We calculated the mean nearest-neighbour distance, Fermi velocity and density of 13 crystals of two elements with revTPSS, using VASP 6.6.1, and the results are given below.

```
crystal,structure,mean nearest-neighbour distance (Å),mean Fermi velocity (×10⁵ m/s),density (g/cm³)
MgIn,P4/mmm,3.15,13.0,5.15
Al2Au,antifluorite,2.60,11.2,7.70
TaB2,P6/mmm,2.00,8.8,12.38
PdTe2,CdI2 type,2.70,6.6,8.23
MoB2,P6/mmm,1.96,6.5,7.49
MoP,WC type,2.45,6.4,7.41
LaGa2,P6/mmm,2.75,4.8,6.66
PtW,Pmma,2.72,4.0,21.05
MnCu3,Cu3Au type,2.57,3.9,8.51
GaRu3,Cu3Au type,2.68,2.8,11.33
ZrTe,zinc blende,2.80,2.5,5.38
TiS,WC type,2.47,2.4,4.52
Ni3Ge,Cu3Au type,2.48,1.7,9.55
```

In this set, the mean nearest-neighbour distance did not follow the density in any recognisable pattern. The density ranged from 4.52 g/cm³ for TiS to 21.05 g/cm³ for PtW.